This table covers 10 crystals that contain zinc. It shows band gaps. These were computed with PBEsol+D3, using SIESTA 5.4.2. The atomic positions and cells were first relaxed with PBEsol. The mean atomic mass does not depend on the method. It follows from the formula.

| crystal | band gap (eV) | mean atomic mass (u) |
|---|---|---|
| MgZnHgTe3 (Pm) | 0.83 | 112.2 |
| Zn3HgTe2S2 (P3m1) | 0.21 | 89.5 |
| MgZnTe2 (R3m) | 1.53 | 86.2 |
| ZnCd2SeS2 (I-4m2) | 1.15 | 72.2 |
| Zn2CdSe2S (P3m1) | 1.33 | 72.2 |
| MgZnCd2S4 (Cm) | 1.80 | 55.3 |
| ZnGeO3 (R3c) | 1.65 | 37.2 |
| Mg3ZnS4 (R-3m) | 1.77 | 33.3 |
| ZnSiO3 (Imm2) | 2.65 | 28.3 |
| MgZnSi2N4 (P2_1) | 3.79 | 25.2 |

The band gap ranges from 0.21 eV for Zn3HgTe2S2 to 3.79 eV for MgZnSi2N4. Band gap and mean atomic mass tend to move in opposite directions. Where the band gap is larger, the mean atomic mass is usually lower. MgZnTe2 and ZnCd2SeS2 are one exception. The band gap of MgZnTe2 is larger (1.53 eV against 1.15 eV). But its mean atomic mass is higher (86.2 u against 72.2 u). Split the table in two. The 3 crystals that contain tellurium have a mean band gap of 0.86 eV. The rest have a mean of 2.02 eV.

With PBEsol+D3, calculated band gaps are usually too small compared with measurement. Calculations of this kind leave one question open: can all these crystals be made? Some exist only on paper.